We calculated the volume per atom and formation energy of 8 crystals of space group P2_1/m with PBE, using CP2K, and the results are collected in the table. The mean atomic mass in the table is taken from the formula rather than from the calculations.

```
crystal,volume per atom (Å³),formation energy (eV/atom),mean atomic mass (u)
Re2SbS2,18.967,-0.105,111.66
Pt2SiGe,16.199,-0.547,122.72
NiPd2IrGe2,15.071,-0.328,101.50
TaNbO5,14.014,-2.772,50.55
CoNi2PtSi4,12.945,-0.525,60.47
HfGeO4,11.737,-2.462,52.52
YHO2,11.254,-2.662,30.48
ZrSiO4,11.159,-2.898,30.55
```

The mean atomic mass and the volume per atom tend to move together. A higher mean atomic mass usually comes with a larger volume per atom, but not in every case. The tendency does not always hold. For Pt2SiGe the mean atomic mass is 122.72 u, for Re2SbS2 it is 111.66 u. The volume per atom of Pt2SiGe is 16.199 Å³, which is smaller than the 18.967 Å³ of Re2SbS2.